# Mean nearest-neighbour distance, surface energy, band gap and electron affinity in films that contain indium

This table covers 7 films that contain indium. It shows mean nearest-neighbour distance, surface energy, band gap and electron affinity. Each value is a PBEsol result from the unnamed code.

| crystal | crystal structure | film | mean nearest-neighbour distance (Å) | surface energy (J/m²) | band gap (eV) | electron affinity (eV) |
|---|---|---|---|---|---|---|
| In2SbAs(110) | I-42d | 11.2 Å | 2.675 | 0.50 | 0.616 | 4.09 |
| In3AsP2(010) | Imm2 | 12.6 Å | 2.546 | 0.68 | 0.800 | 4.25 |
| GaInAsP(010) | Cm | 8.1 Å | 2.419 | 0.64 | 1.088 | 4.04 |
| AlInO3(10-10) | P6_3/mmc | 11.3 Å | 1.912 | 1.08 | 1.334 | 4.29 |
| InSb(001) | Pa-3 | 4.0 Å | 2.784 | 0.31 | 1.353 | 3.78 |
| AlInP2(010) | Pmc2_1 | 13.8 Å | 2.410 | 0.68 | 1.373 | 4.00 |
| Al3In2P5(100) | Imm2 | 8.0 Å | 2.376 | 0.84 | 1.446 | 4.16 |

AlInO3(10-10) has the largest electron affinity in the table, at 4.29 eV. InSb(001) has the smallest electron affinity, at 3.78 eV. Crystals with a larger electron affinity mostly have a higher surface energy as well. The trend is not strict. Not every crystal fits. In2SbAs(110) has a larger electron affinity than AlInP2(010) (4.09 eV against 4.00 eV), but a lower surface energy (0.50 J/m² against 0.68 J/m²).